We ran PET-OMat-S in UPET 0.3.1 on 13 crystals of space group R3m. What came out is the Young's modulus, maximum zone-centre phonon frequency without LO shift and bulk modulus you see in the table.

| crystal | Young's modulus (GPa) | max. phonon at Γ, no LO shift (cm⁻¹) | bulk modulus (GPa) |
|---|---|---|---|
| InAu2BiSb2 | 12.65 | 118 | 60.22 |
| GeSn4Te4S | 30.81 | 196 | 28.24 |
| Y2MgP2Br2 | 33.35 | 373 | 33.82 |
| HgCdSe2 | 38.96 | 168 | 42.64 |
| SiGePb2 | 61.93 | 274 | 43.12 |
| ScIn3Pt2 | 64.85 | 187 | 89.03 |
| In2CoNiBi2 | 70.73 | 158 | 69.31 |
| Si3Sn | 101.65 | 457 | 66.72 |
| VAlC2 | 150.84 | 802 | 163.69 |
| ZrHfWMo3 | 168.94 | 323 | 193.63 |
| ZnGeN2 | 197.96 | 732 | 141.95 |
| Ni4PdPt2 | 207.27 | 274 | 204.01 |
| Si7GeC8 | 411.43 | 903 | 202.97 |

Which crystal has the highest maximum zone-centre phonon frequency without LO shift? That's Si7GeC8, at 903 cm⁻¹. The lowest belongs to InAu2BiSb2, at 118 cm⁻¹. Put the Young's modulus next to the maximum zone-centre phonon frequency without LO shift. Mostly, when one goes up, so does the other. The trend isn't perfect. Compare In2CoNiBi2 with Y2MgP2Br2. Young's modulus: 70.73 GPa and 33.35 GPa. Maximum zone-centre phonon frequency without LO shift: 158 cm⁻¹ and 373 cm⁻¹. So In2CoNiBi2 has the higher Young's modulus, but its maximum zone-centre phonon frequency without LO shift is lower. Same thing with Ni4PdPt2 and Si3Sn. Look at Young's modulus first. Ni4PdPt2 is at 207.27 GPa and Si3Sn is at 101.65 GPa, so Ni4PdPt2 has the higher Young's modulus. Now maximum zone-centre phonon frequency without LO shift. Ni4PdPt2 is at 274 cm⁻¹ and Si3Sn is at 457 cm⁻¹. So the maximum zone-centre phonon frequency without LO shift of Ni4PdPt2 is lower.